**Computed values of lattice parameter c and basal-plane phonon-limited resistivity at 300 K for crystals of space group P4/mbm that contain silicon**

The table lists the lattice parameter c and basal-plane phonon-limited resistivity at 300 K of 7 crystals of space group P4/mbm that contain silicon, as calculated with PBEsol in the unnamed plane-wave code.

```
crystal   c (Å)  basal-plane phonon-limited resistivity at 300 K (μΩ cm)
Zr2TiSi2   3.71                                                       45
Ti2WSi2    3.42                                                       30
TiTa2Si2   3.48                                                       29
Ti2VSi2    3.43                                                       24
Ti2TaSi2   3.36                                                       19
Zr2TaSi2   3.70                                                       14
Zr2NbSi2   3.70                                                       13
```

No clear relation between the basal-plane phonon-limited resistivity at 300 K and the lattice parameter c is apparent in this table. The highest basal-plane phonon-limited resistivity at 300 K in the table is found for Zr2TiSi2 (45 μΩ cm), the lowest for Zr2NbSi2 (13 μΩ cm).